## The maximum zone-centre phonon frequency without LO shift and Debye temperature of crystals with the zinc-blende structure

The table below lists the maximum zone-centre phonon frequency without LO shift and Debye temperature of 6 crystals with the zinc-blende structure. All values were calculated with AM05 using VASP.

| crystal | max. phonon at Γ, no LO shift (cm⁻¹) | elastic Debye temperature (K) |
|---|---|---|
| HgTe | 105 | 139.39 |
| CdTe | 138 | 162.37 |
| GeSn | 228 | 255.99 |
| BSb | 600 | 470.22 |
| BAs | 694 | 679.27 |
| SiC | 789 | 1141.18 |

The Debye temperature ranges from 139.39 K for HgTe to 1141.18 K for SiC. Without a single exception, the sequence of the crystals by the maximum zone-centre phonon frequency without LO shift is the same as their sequence by the Debye temperature.